This entry gives the calculated maximum gap near the Fermi level and maximum atomic spin moment for 8 point defects in crystals that contain nitrogen, obtained with PBEsol in Quantum ESPRESSO.

```
crystal   crystal structure                                                                        defect  max. gap near the Fermi level (eV)  max. spin moment of an atom (μB)
YScGa4N6                 Cm                                                                      8.33% Zn                                 2.5                             0.119
Si3Ge3N8                 Pm                                    Ge vacancy (site 2 of 3), cell of 27 atoms                                 2.3                             0.639
Si2GeN4                  Cc                                                                       12.5% B                                 3.1                             0.094
Ge3N4                  P31c                                                     C-doped, cell of 28 atoms                                 1.0                             0.446
Ca2BrN                 R-3m  Br interstitial, +2.25% biaxial strain in the (0001) plane, cell of 29 atoms                                 1.3                             0.598
AlGa5N6                  R3                                                                        10% Fe                                 0.8                             3.429
MgGeN2                 R-3m                                       far pair of C dopants, cell of 28 atoms                                 1.9                             0.262
BN                   Cmc2_1          B vacancy, +1% biaxial strain in the (11-20) plane, cell of 31 atoms                                 4.4                             0.351
```

No crystal here exceeds AlGa5N6 with 10% Fe in maximum atomic spin moment (3.429 μB), and none falls below Si2GeN4 with 12.5% B (0.094 μB). Crystals with a larger maximum atomic spin moment tend to have a smaller maximum gap near the Fermi level, though not in every case. One exception involves the Ge vacancy in Si3Ge3N8 and C-doped Ge3N4. The maximum atomic spin moment of the Ge vacancy in Si3Ge3N8 (0.639 μB) exceeds that of C-doped Ge3N4 (0.446 μB), while its maximum gap near the Fermi level (2.3 eV) is larger than that of C-doped Ge3N4 (1.0 eV).